Calculated elastic constant C33, volume per atom, shear modulus and lattice parameter c of crystals of space group P-62m

I used SIESTA with LDA to calculate the elastic constant C33, volume per atom, shear modulus and lattice parameter c of 6 crystals of space group P-62m. The table collects the results. Volumes from LDA are usually slightly smaller than measured ones, which makes the densities slightly too high.

```json
[
  {"crystal": "Mg4AsBr5", "C33 (GPa)": 91, "volume per atom (Å³)": 27.42, "shear modulus (GPa)": 8.44, "c (Å)": 5.354},
  {"crystal": "Mg4AsBr3Cl2", "C33 (GPa)": 99, "volume per atom (Å³)": 25.29, "shear modulus (GPa)": 10.38, "c (Å)": 5.337},
  {"crystal": "Mg4AsCl5", "C33 (GPa)": 111, "volume per atom (Å³)": 23.86, "shear modulus (GPa)": 9.51, "c (Å)": 5.074},
  {"crystal": "NaCaP", "C33 (GPa)": 109, "volume per atom (Å³)": 21.34, "shear modulus (GPa)": 37.04, "c (Å)": 4.228},
  {"crystal": "MgAgP", "C33 (GPa)": 151, "volume per atom (Å³)": 16.78, "shear modulus (GPa)": 30.17, "c (Å)": 3.884},
  {"crystal": "MgAuP", "C33 (GPa)": 142, "volume per atom (Å³)": 16.80, "shear modulus (GPa)": 14.63, "c (Å)": 3.858}
]
```

No crystal here has an elastic constant C33 above that of MgAgP (151 GPa) or below that of Mg4AsBr5 (91 GPa). Crystals with a larger volume per atom mostly have a lower elastic constant C33. One deviation concerns Mg4AsCl5 and NaCaP: with 23.86 Å³ against 21.34 Å³, Mg4AsCl5 has the larger volume per atom, yet its elastic constant C33, 111 GPa, is higher than the 109 GPa of NaCaP. I split the table into the 3 crystals that contain phosphorus and the others. The mean elastic constant C33 is 134 GPa for the first group and 100 GPa for the second.